# Calculated effective electron mass and minimum direct gap for a set of crystals that contain oxygen

Using rev-vdW-DF2 within CP2K 2026.2, we calculated the effective electron mass and minimum direct gap of 10 crystals that contain oxygen. The results are collected in the table. Prior to these calculations, all structures had been relaxed using PBEsol.

| crystal | electron mass (mₑ) | minimum direct gap (eV) |
|---|---|---|
| ZrHfO4 (P2_1/m) | 1.4 | 4.53 |
| TaNO (C2/m) | 1.1 | 2.52 |
| Zr3HfO8 (Pmm2) | 0.8 | 4.22 |
| BaSrTi2O6 (Amm2) | 0.6 | 2.32 |
| CaHfAl2O6 (P4/mmm) | 0.6 | 2.96 |
| HfAl2PbO6 (P4/mmm) | 0.5 | 3.10 |
| BaHfAl2O6 (P4/mmm) | 0.5 | 2.56 |
| Bi2TeO6 (Cmce) | 0.5 | 1.27 |
| MgZn2O3 (P3m1) | 0.2 | 1.23 |
| GaInO3 (P6_3/mmc) | 0.2 | 1.74 |

With some exceptions, the crystals with a larger minimum direct gap also show a larger effective electron mass. This tendency is not without exceptions. Although HfAl2PbO6 has the larger minimum direct gap (3.10 eV against 2.52 eV for TaNO), its effective electron mass of 0.5 mₑ is smaller than that of TaNO, 1.1 mₑ. Another deviation is found for BaHfAl2O6 relative to BaSrTi2O6. Despite a larger minimum direct gap (2.56 eV versus 2.32 eV), BaHfAl2O6 has an effective electron mass of 0.5 mₑ, which is smaller than the 0.6 mₑ obtained for BaSrTi2O6. The comparison of TaNO with BaHfAl2O6 is instructive: the minimum direct gap is practically equal (2.52 eV versus 2.56 eV), while the effective electron mass differs clearly (1.1 mₑ versus 0.5 mₑ).